Computed values of density, isotopically pure lattice thermal conductivity at 300 K and volume per atom for crystals that contain sulfur

For 10 crystals that contain sulfur, the table gives the density, isotopically pure lattice thermal conductivity at 300 K and volume per atom as calculated with PET-MAD-S 1.6 in UPET.

| crystal | density (g/cm³) | lattice thermal conductivity at 300 K, single isotopes (W/(m K)) | volume per atom (Å³) |
|---|---|---|---|
| Cd2TeS (P-4m2) | 5.3 | 5.25 | 30.035 |
| Sr3SeS2 (P-3m1) | 3.9 | 6.56 | 28.667 |
| Mg2TeS (P-4m2) | 3.1 | 17.88 | 27.731 |
| ZnCdSeS (Pmm2) | 5.0 | 9.43 | 23.916 |
| CaS (rock salt) | 2.6 | 26.13 | 23.223 |
| CuBiS2 (Pnma) | 6.3 | 2.23 | 22.054 |
| Mg2Zn3SeS4 (I-4m2) | 3.5 | 15.32 | 21.403 |
| MgZnS2 (P-4m2) | 3.0 | 23.07 | 21.075 |
| CuSbS2 (Pnma) | 4.9 | 2.72 | 20.934 |
| CuAsS2 (Pnma) | 4.2 | 2.84 | 19.837 |

A higher isotopically pure lattice thermal conductivity at 300 K is, for the most part, accompanied by a lower density. Cd2TeS and CuSbS2 depart from this pattern. The isotopically pure lattice thermal conductivity at 300 K is higher for Cd2TeS (5.25 W/(m K)) than for CuSbS2 (2.72 W/(m K)), yet the density of Cd2TeS, at 5.3 g/cm³, is higher than the 4.9 g/cm³ found for CuSbS2.

ZnCdSeS and CuAsS2 form a second exception: ZnCdSeS has the higher isotopically pure lattice thermal conductivity at 300 K (9.43 W/(m K) against 2.84 W/(m K)), yet its density is higher (5.0 g/cm³ against 4.2 g/cm³). One element changing down its group gives the series CuAsS2 2.84 W/(m K), CuSbS2 2.72 W/(m K), CuBiS2 2.23 W/(m K), and in it the isotopically pure lattice thermal conductivity at 300 K falls without interruption.